### Computed minimum optical phonon frequency and transverse speed of sound for crystals that contain phosphorus

The table below gives minimum optical phonon frequency and transverse speed of sound for 10 crystals that contain phosphorus. All values were obtained from MACE-MPA-0+D3(BJ) calculations carried out in MACE.

```
crystal             min. optical phonon at Γ (cm⁻¹)  transverse speed of sound (km/s)
Al8AsP7 (Cm)                                   94.5                             4.076
Al8As5P3 (P2)                                  91.7                             3.410
Al4SbAsP2 (P-42m)                              84.8                             3.333
Li2TaPO6 (R3)                                 138.7                             3.067
MgAgPO4 (Cmcm)                                 62.5                             2.822
AlIn5P2N4 (Cm)                                 52.2                             2.437
In2BP3 (Imm2)                                  59.2                             2.373
CdAgPO4 (Cmcm)                                 46.5                             2.265
In5SbAs2P2 (I-4m2)                             40.1                             2.014
In5SbAs2P2 (Imm2)                              35.7                             2.003
```

The minimum optical phonon frequency ranges from 35.7 cm⁻¹ for In5SbAs2P2 (Imm2) to 138.7 cm⁻¹ for Li2TaPO6. The transverse speed of sound and the minimum optical phonon frequency broadly rise together: a higher transverse speed of sound usually goes with a higher minimum optical phonon frequency. Compared with Li2TaPO6, Al8As5P3 has a higher transverse speed of sound (3.410 km/s versus 3.067 km/s) but a minimum optical phonon frequency that is lower (91.7 cm⁻¹ versus 138.7 cm⁻¹), contrary to the general tendency. Averaged over the 4 crystals that contain indium, the minimum optical phonon frequency is 46.8 cm⁻¹. For the remaining crystals, the average is 86.5 cm⁻¹.